Grüneisen parameter and Young's modulus of crystals that contain oxygen

Using UPET with PET-OMAD-S, Grüneisen parameter and Young's modulus were calculated for 20 crystals that contain oxygen. The table gives the results.

| crystal | Grüneisen parameter at 300 K | Young's modulus (GPa) |
|---|---|---|
| CdCO3 (R-3c) | 1.21 | 95.53 |
| Sc2Si2O7 (C2/m) | 0.34 | 183.32 |
| VInO4 (Cmcm) | 0.56 | 106.46 |
| AlGa3O6 (R3) | 1.42 | 271.02 |
| Zn4Te3O (P-43m) | 0.99 | 73.63 |
| Ba2TiNbO6 (Fm-3m) | 1.69 | 257.44 |
| Sr3PbO (Pm-3m) | 1.52 | 85.45 |
| YOF (R-3m) | 2.14 | 161.16 |
| CaTiO3 (R-3) | 1.17 | 162.03 |
| MgSnB2O6 (R-3) | 1.06 | 218.25 |
| YTaO4 (I4_1/amd) | 0.76 | 113.05 |
| CdSO4 (Cmcm) | 0.69 | 71.00 |
| InCu3Rh2O6 (C2/m) | 0.58 | 105.84 |
| Ba2SnO4 (I4/mmm) | 1.69 | 133.69 |
| NaLi2Rh3O6 (C2/m) | 2.05 | 149.69 |
| MoPbO4 (I4_1/a) | 1.51 | 66.52 |
| WPbO4 (I4_1/a) | 1.43 | 61.98 |
| NaScO2 (R-3m) | 1.45 | 176.89 |
| SrW2PbO8 (I-4) | 1.21 | 70.42 |
| MgCO3 (R-3c) | 1.13 | 178.28 |

For these entries, Young's modulus and Grüneisen parameter appear unrelated. The Young's modulus ranges from 61.98 GPa for WPbO4 to 271.02 GPa for AlGa3O6. The 4 crystals that contain lead have a mean Young's modulus of 71.09 GPa. The others average 153.58 GPa. The Young's modulus hardly separates YOF (161.16 GPa) from CaTiO3 (162.03 GPa), yet the Grüneisen parameter does: 2.14 against 1.17.